Films with (001) faces that contain oxygen: surface energy and band gap

Calculations with PBE in VASP gave the surface energy and band gap shown here. The set covers 17 films with (001) faces that contain oxygen.

<table>
<tr><th>crystal</th><th>crystal structure</th><th>film</th><th>surface energy (J/m²)</th><th>band gap (eV)</th></tr>
<tr><td>AgO(001)</td><td>P2_1/c</td><td>5.4 Å</td><td>0.78</td><td>0.00</td></tr>
<tr><td>Sr2CuO3(001)</td><td>Immm</td><td>19.1 Å</td><td>0.58</td><td>0.00</td></tr>
<tr><td>Ti2O3(001)</td><td>Pnma</td><td>12.3 Å</td><td>1.75</td><td>0.00</td></tr>
<tr><td>BaAgO2(001)</td><td>Cmcm</td><td>6.6 Å</td><td>0.57</td><td>0.00</td></tr>
<tr><td>Zr3VO8(001)</td><td>Immm</td><td>6.8 Å</td><td>0.43</td><td>0.37</td></tr>
<tr><td>MnMoO4(001)</td><td>P2/c</td><td>7.5 Å</td><td>0.78</td><td>0.46</td></tr>
<tr><td>SnO2(001)</td><td>Pbcn</td><td>10.6 Å</td><td>1.36</td><td>0.48</td></tr>
<tr><td>GeSnO4(001)</td><td>P2/c</td><td>10.1 Å</td><td>1.32</td><td>0.73</td></tr>
<tr><td>AlInO3(001)</td><td>C2/m</td><td>11.7 Å</td><td>1.39</td><td>0.89</td></tr>
<tr><td>Mg2ZnO3(001)</td><td>Immm</td><td>9.1 Å</td><td>2.01</td><td>1.31</td></tr>
<tr><td>TiO2(001)</td><td>rutile</td><td>4.5 Å</td><td>1.88</td><td>1.35</td></tr>
<tr><td>GeO2(001)</td><td>rutile</td><td>5.8 Å</td><td>0.93</td><td>2.24</td></tr>
<tr><td>HfTiO4(001)</td><td>P2/c</td><td>10.3 Å</td><td>1.06</td><td>2.25</td></tr>
<tr><td>RbBiO2(001)</td><td>C2/c</td><td>5.0 Å</td><td>0.22</td><td>2.38</td></tr>
<tr><td>SiO2(001)</td><td>rutile</td><td>8.1 Å</td><td>2.48</td><td>2.41</td></tr>
<tr><td>LaLuO3(001)</td><td>Pnma</td><td>8.7 Å</td><td>1.12</td><td>3.19</td></tr>
<tr><td>Na2SO4(001)</td><td>Fddd</td><td>9.4 Å</td><td>0.30</td><td>4.65</td></tr>
</table>

The surface energy is highest for SiO2(001) and lowest for RbBiO2(001). The two values are 2.48 J/m² and 0.22 J/m². In this set, the surface energy does not follow the band gap. RbBiO2(001) and SiO2(001) nearly match in band gap (2.38 eV, 2.41 eV). In surface energy they are well apart (0.22 J/m², 2.48 J/m²).